11 crystals of space group P1. Columns: band gaps. Values calculated with PBE, run in Quantum ESPRESSO. Note on mean atomic mass: derived from the formula only.

```
crystal	band gap (eV)	mean atomic mass (u)
Sr4Hf4Pb4BiAs	0.00	156
Zr3HfSe8	0.40	90
Ga2In2Sb2AsP	0.00	90
HfW3O8	0.00	72
NiRuSiGe	0.00	65
Hf2NbWO8	0.00	63
Ba3SrIn4O10	0.94	62
Zr3HfS8	0.77	59
AlGa2In3N6	0.82	50
Zr3HfO8	3.70	48
Zr2N2O	1.95	45
```

Down the group, band gap falls at each step: Zr3HfO8 3.70 eV, Zr3HfS8 0.77 eV, Zr3HfSe8 0.40 eV. Where the band gap is larger, the mean atomic mass is mostly lower. Exception: Zr3HfSe8 has the larger band gap (0.40 eV vs 0.00 eV for Hf2NbWO8), but its mean atomic mass is higher (90 u vs 63 u). Crystals that contain zirconium: 4, mean band gap 1.71 eV. All others: mean 0.25 eV.